Point defects in crystals that contain bismuth: maximum gap near the Fermi level and outward shift of the neighbours

The table below lists the maximum gap near the Fermi level and outward shift of the neighbours of 10 point defects in crystals that contain bismuth, calculated with rev-vdW-DF2 in VASP 6.6.1.

```
crystal,crystal structure,defect,max. gap near the Fermi level (eV),mean outward shift of neighbours (Å)
GeBi2Sb2Te7,P3m1,"Sb-on-Bi antisite (site 1 of 2), cell of 36 atoms",0.224,-0.050
BiI,C2/m,"I vacancy (site 2 of 2), cell of 23 atoms",0.225,-0.302
Bi3SbTe4S2,R3m,"Te vacancy (next to 6 Bi), cell of 29 atoms",0.249,-0.111
SnBiSbTe4,R3m,"Bi-on-Sb antisite, cell of 28 atoms",0.253,0.046
GeBiSb3Te7,P3m1,"Te vacancy (site 5 of 7), cell of 35 atoms",0.282,-0.083
SnBi4Te7,P-3m1,"Bi-on-Te antisite (site 1 of 4), cell of 36 atoms",0.304,-0.030
Bi2Sb2Te3S3,R3m,"Te-on-S antisite (site 3 of 3), cell of 30 atoms",0.313,0.117
GeBi2Te4,R-3m,"Bi-on-Ge antisite, cell of 28 atoms",0.352,0.125
GeBiSbSe4,–,"Se-on-Sb antisite, sheet, cell of 28 atoms",0.456,0.087
BiClO,P4/nmm,"O vacancy, cell of 23 atoms",1.605,-0.029
```

Of all entries, the Bi-on-Ge antisite in GeBi2Te4 has the largest outward shift of the neighbours (0.125 Å), while the I vacancy in BiI has the smallest (-0.302 Å). In most cases, the crystal with the larger outward shift of the neighbours also has the larger maximum gap near the Fermi level. An example that does not fit is the Te-on-S antisite in Bi2Sb2Te3S3, whose outward shift of the neighbours (0.117 Å) is larger than that of the O vacancy in BiClO (-0.029 Å), although its maximum gap near the Fermi level (0.313 eV) is smaller than that of the O vacancy in BiClO (1.605 eV).